The entries of the following table give the net spin moments per atom of 6 crystals that contain iodine, as computed with PBEsol in SIESTA. The mean atomic mass given in the table is not a calculated result but follows directly from the chemical formula.

```json
[
  {"crystal": "Co3Sn2IN (R3m)", "mean atomic mass (u)": 79.30, "net moment per atom (μB)": 0.1},
  {"crystal": "Fe2AsI (R3m)", "mean atomic mass (u)": 78.38, "net moment per atom (μB)": 1.1},
  {"crystal": "Mn3Sn2IN (R3m)", "mean atomic mass (u)": 77.59, "net moment per atom (μB)": 0.8},
  {"crystal": "Cr5P4I4 (P3m1)", "mean atomic mass (u)": 68.58, "net moment per atom (μB)": 1.0},
  {"crystal": "VHI (P6_3/mmc)", "mean atomic mass (u)": 59.62, "net moment per atom (μB)": 1.0},
  {"crystal": "TiHI (P6_3/mmc)", "mean atomic mass (u)": 58.59, "net moment per atom (μB)": 0.7}
]
```

Within this set, the mean atomic mass of a crystal gives little indication of its net spin moment per atom. At 1.1 μB, the net spin moment per atom of Fe2AsI is largest among these crystals, and at 0.1 μB, that of Co3Sn2IN is smallest.